For 12 crystals of the CsCl type, the density of states near the Fermi level, lattice parameter a and bulk modulus were calculated with optB88-vdW using VASP 6.6.1, and the results are collected in the following table.

| crystal | DOS within 0.2 eV of the Fermi level (states/eV per atom) | a (Å) | bulk modulus (GPa) |
|---|---|---|---|
| NbMo | 0.60 | 3.2261 | 219.2 |
| ScCu | 0.69 | 3.2406 | 92.3 |
| MgPd | 0.45 | 3.1686 | 99.8 |
| ScAl | 0.41 | 3.3706 | 76.5 |
| MnRh | 0.85 | 3.0241 | 186.6 |
| ScCd | 1.10 | 3.5185 | 72.0 |
| MgAu | 0.29 | 3.2910 | 86.1 |
| TaMo | 0.61 | 3.2284 | 233.5 |
| AlNi | 0.41 | 2.8876 | 158.6 |
| ZrRh | 0.96 | 3.2908 | 169.7 |
| MgAg | 0.29 | 3.3121 | 67.8 |
| ScAg | 0.85 | 3.4144 | 86.5 |

Of the crystals listed, ScCd has the largest lattice parameter a (3.5185 Å), while the smallest lattice parameter a belongs to AlNi (2.8876 Å). In these crystals, a higher bulk modulus generally goes along with a smaller lattice parameter a.

Comparing TaMo with AlNi shows a departure from the tendency: TaMo has the higher bulk modulus (233.5 GPa versus 158.6 GPa) but the larger lattice parameter a (3.2284 Å versus 2.8876 Å). Another such case concerns ZrRh and MgPd. Of the two, ZrRh has the higher bulk modulus, 169.7 GPa as opposed to 99.8 GPa. Even so, its lattice parameter a is larger, with 3.2908 Å for ZrRh and 3.1686 Å for MgPd. Taking the 4 crystals that contain scandium as one group, their mean lattice parameter a comes to 3.3860 Å, against 3.1786 Å for all other crystals in the table.